In this section we compare 9 crystals that contain tellurium. With LDA in the unnamed plane-wave code, we calculate their bulk modulus and band gap, which the table lists.

```
crystal        structure  bulk modulus (GPa)  band gap (eV)
HgTe         zinc blende                  47          0.000
Y2Te2Se            P-6m2                  52          0.421
Zn5CdTe6            P3m1                  53          0.959
ZnCd3Te2Se2         Cmm2                  54          0.432
Y2Te2S             P-6m2                  55          0.530
Zn2Cd2TeSe3          R3m                  57          0.000
Te2S                Fmmm                  60          0.000
FeRuTe4             P2/m                 123          0.000
TeSO6                R-3                 151          1.563
```

In this table, the bulk modulus and the band gap show no clear relation.